Mean nearest-neighbour distance and density across a set of crystals of three elements

What follows is a table of 14 crystals of three elements together with their mean nearest-neighbour distance and density. The values are not measured but calculated, using PET-OMAD-S as implemented in UPET. Unlike the other columns, the mean atomic mass requires no calculation of this kind, since it is fixed by the formula alone.

<table>
<tr><th>crystal</th><th>mean atomic mass (u)</th><th>mean nearest-neighbour distance (Å)</th><th>density (g/cm³)</th></tr>
<tr><td>Al2Ga3Sb5 (I-4m2)</td><td>87.2</td><td>2.652</td><td>5.0</td></tr>
<tr><td>CuIr2S4 (spinel)</td><td>82.3</td><td>2.302</td><td>8.2</td></tr>
<tr><td>La2YS3 (Immm)</td><td>77.2</td><td>2.811</td><td>5.6</td></tr>
<tr><td>TaNb3O8 (Cmmm)</td><td>49.0</td><td>2.004</td><td>7.0</td></tr>
<tr><td>KCu4As2 (R-3m)</td><td>63.3</td><td>2.562</td><td>6.0</td></tr>
<tr><td>Si3Ge3Pb2 (Cm)</td><td>89.6</td><td>2.464</td><td>5.9</td></tr>
<tr><td>BaTiO3 (P4mm)</td><td>46.6</td><td>2.081</td><td>6.1</td></tr>
<tr><td>HfW2Si6 (C222)</td><td>79.4</td><td>2.544</td><td>9.4</td></tr>
<tr><td>La2SbAs (P4/mmm)</td><td>118.6</td><td>3.157</td><td>6.2</td></tr>
<tr><td>Sn3PbO8 (Immm)</td><td>57.6</td><td>2.076</td><td>7.5</td></tr>
<tr><td>MgW2O6 (P-31m)</td><td>54.2</td><td>1.991</td><td>8.1</td></tr>
<tr><td>Hf3TiO8 (Pmmm)</td><td>59.3</td><td>2.126</td><td>9.6</td></tr>
<tr><td>NbPtSi2 (Pmmm)</td><td>86.0</td><td>2.660</td><td>10.0</td></tr>
<tr><td>ZrTiO4 (P2_12_12)</td><td>33.8</td><td>1.950</td><td>5.0</td></tr>
</table>

Of the crystals listed, La2SbAs has the largest mean nearest-neighbour distance, 3.157 Å, and ZrTiO4 the smallest, at 1.950 Å. A tendency can be seen between the two properties, in that a larger mean nearest-neighbour distance usually comes with a higher mean atomic mass. A departure from this tendency is seen for La2YS3 and Si3Ge3Pb2. Of the two, La2YS3 has the larger mean nearest-neighbour distance, 2.811 Å compared with 2.464 Å, whereas its mean atomic mass, 77.2 u, is lower than the 89.6 u of Si3Ge3Pb2.